I ran PET-MAD-S 1.6 calculations in UPET for 12 crystals that contain indium, and the table gives their shear modulus, transverse speed of sound and mean nearest-neighbour distance.

\begin{tabular}{lrrrr}
\hline
crystal & structure & shear modulus (GPa) & transverse speed of sound (km/s) & mean nearest-neighbour distance (Å) \\
\hline
In2Se2S & P1 & 14 & 1.68 & 2.525 \\
Ga3In2AuSb6 & P3m1 & 19 & 1.75 & 2.684 \\
In5As4P & R3m & 25 & 2.14 & 2.615 \\
AlIn2Sb2N & I-4m2 & 25 & 2.12 & 2.454 \\
Al2In8Sb3AsP6 & Pm & 27 & 2.35 & 2.566 \\
In4SbP2N & Cm & 30 & 2.33 & 2.405 \\
GaIn2P3 & Imm2 & 37 & 2.83 & 2.428 \\
Ga3In2P5 & Cm & 42 & 3.07 & 2.398 \\
In2BAsP2 & Cm & 43 & 2.93 & 2.208 \\
InPt6Bi & P4/mmm & 58 & 1.78 & 2.848 \\
Sc3InN4 & Pm-3m & 144 & 5.14 & 2.267 \\
Sc2Al2InN5 & R-3m & 152 & 5.35 & 2.147 \\
\hline
\end{tabular}

Where the shear modulus is higher, the transverse speed of sound is mostly higher too. Against this trend, InPt6Bi has a transverse speed of sound of 1.78 km/s, which is lower than the 2.35 km/s of Al2In8Sb3AsP6, although its shear modulus of 58 GPa is higher than the 27 GPa of Al2In8Sb3AsP6. Averaged over the 4 crystals that contain nitrogen, the shear modulus is 88 GPa. For the rest it is 33 GPa. At the top of the shear modulus range is Sc2Al2InN5 with 152 GPa, and at the bottom is In2Se2S with 14 GPa.